## Computed maximum atomic spin moment and maximum gap near the Fermi level of zinc-doped crystals

This entry collects the maximum atomic spin moment and maximum gap near the Fermi level of 6 zinc-doped crystals. All values come from mBJ calculations run in VASP. The geometries are taken from an earlier relaxation carried out with PBEsol.

```
crystal	crystal structure	defect	max. spin moment of an atom (μB)	max. gap near the Fermi level (eV)
YScAlN3	P3m1	Zn-doped, cell of 24 atoms	0.126	1.29
Al3GaO6	R3	Zn-doped, cell of 40 atoms	0.131	6.10
Y3AlO6	R3	Zn-doped, cell of 40 atoms	0.173	5.43
GePbB2O6	R-3	Zn-doped, cell of 40 atoms	0.197	4.47
CsLi2Cl3	Cmcm	Zn-doped, cell of 24 atoms	0.344	3.63
NaF	rock salt	Zn-doped, cell of 32 atoms	0.495	5.76
```

Across these crystals, knowing the maximum atomic spin moment says little about the maximum gap near the Fermi level. The maximum atomic spin moment ranges from 0.126 μB for Zn-doped YScAlN3 to 0.495 μB for Zn-doped NaF. Averaged over the 3 crystals that contain aluminium, the maximum atomic spin moment is 0.143 μB, against 0.345 μB for the rest.